We calculated the density and mean nearest-neighbour distance for 7 crystals of space group F-43m using MACE-MPA-0 in MACE, and the results are gathered in the table. The mean atomic mass is not a calculated result. It follows directly from the chemical formula. Calculations of this kind do not tell whether all of these crystals can be made, and some of them exist only on paper.

```
crystal     density (g/cm³)  mean nearest-neighbour distance (Å)  mean atomic mass (u)
Ti2CoSi                 5.6                               2.5970                    46
KSrTaNbO6               6.2                               2.1885                    50
KLaHfRuO6               7.0                               2.1691                    55
BaSrSnPbO6              7.1                               2.2631                    65
LiMgAuSn                7.7                               2.8960                    87
CoNi2Sn                 9.4                               2.5631                    74
ZnGaAgPt               11.4                               2.7441                   110
```

The highest density in the table belongs to ZnGaAgPt, at 11.4 g/cm³. At the other end, Ti2CoSi has the lowest density, at 5.6 g/cm³. There is a general tendency for a higher mean atomic mass to go with a higher density. Do not expect it to hold for every pair. Compare LiMgAuSn with CoNi2Sn. The mean atomic mass is 87 u for LiMgAuSn and 74 u for CoNi2Sn, so LiMgAuSn has the higher mean atomic mass. Even so, its density is lower: 7.7 g/cm³ against 9.4 g/cm³. The volume per atom of LiMgAuSn is 18.698 Å³, that of CoNi2Sn only 12.961 Å³. This is why LiMgAuSn ends up less dense although its atoms are heavier, since density is mass per atom over volume per atom. The 3 crystals that contain oxygen have a mean density of 6.8 g/cm³. The others average 8.5 g/cm³.